For 8 crystals that contain cadmium, the table gives the transverse speed of sound, volume per atom and Young's modulus that GPAW yields at the PBE level. Measured volumes are usually a little smaller than those from PBE, and measured densities correspondingly a little higher. Whether all of these crystals can be made lies beyond what such calculations show, and some are known only on paper.

```
crystal       structure  transverse speed of sound (km/s)  volume per atom (Å³)  Young's modulus (GPa)
ZnCd2Te3           P3m1                               1.7                33.642                     41
CdSe           wurtzite                               1.7                29.619                     41
Zn2Cd2Te2SeS       Pmm2                               1.9                28.380                     50
BaCd2As2          P-3m1                               2.1                28.256                     65
ZnCd2Se3          I-4m2                               1.9                27.442                     49
CdS            wurtzite                               1.9                25.925                     47
Zn2CdHgS4         P-42m                               2.1                23.106                     62
CaCdSn2O6            R3                               2.9                13.643                    131
```

ZnCd2Te3 shows the largest volume per atom in the table (33.642 Å³), while CaCdSn2O6 shows the smallest (13.643 Å³). Crystals with a larger volume per atom mostly have a lower transverse speed of sound. One exception involves BaCd2As2 and CdS. The volume per atom of BaCd2As2 is larger (28.256 Å³ against 25.925 Å³), but its transverse speed of sound is higher (2.1 km/s against 1.9 km/s).